## Calculated surface energy and mean nearest-neighbour distance for films with (001) faces

This table holds calculated values of the surface energy and mean nearest-neighbour distance for 11 films with (001) faces. The calculations were done in LAMMPS 22 Jul 2025 at the rigid-ion Morse level.

```
crystal        crystal structure    film  surface energy (J/m²)  mean nearest-neighbour distance (Å)
Ba2ZrO4(001)              I4/mmm  20.2 Å                    0.6                                2.289
SrZrO3(001)                 Pnma   8.6 Å                    1.9                                2.152
SrMgO2(001)                 Pnma  16.3 Å                    1.1                                2.131
GdScO3(001)                 Pnma   8.2 Å                    1.4                                2.131
MgO(001)               rock salt   6.4 Å                    1.1                                2.115
ZrTiO4(001)                 P2/c   7.6 Å                    1.4                                1.936
ScAlO3(001)                 Pnma   7.4 Å                    2.3                                1.919
GeO2(001)               I4_1/amd  11.4 Å                    1.6                                1.856
TiO2(001)               P4_2/mnm   7.4 Å                    2.3                                1.848
GeSnO4(001)              P-42_1m   6.1 Å                    1.8                                1.768
Al2Si2O7(001)               C2/c  13.2 Å                    2.4                                1.611
```

Among these crystals, Al2Si2O7(001) has the highest surface energy, at 2.4 J/m², and Ba2ZrO4(001) the lowest surface energy, at 0.6 J/m². There is a general tendency for the mean nearest-neighbour distance to be smaller in crystals whose surface energy is higher. Compare SrZrO3(001) with ZrTiO4(001). Although the surface energy of SrZrO3(001) (1.9 J/m²) is higher than that of ZrTiO4(001) (1.4 J/m²), the mean nearest-neighbour distance of SrZrO3(001) (2.152 Å) is larger than that of ZrTiO4(001) (1.936 Å).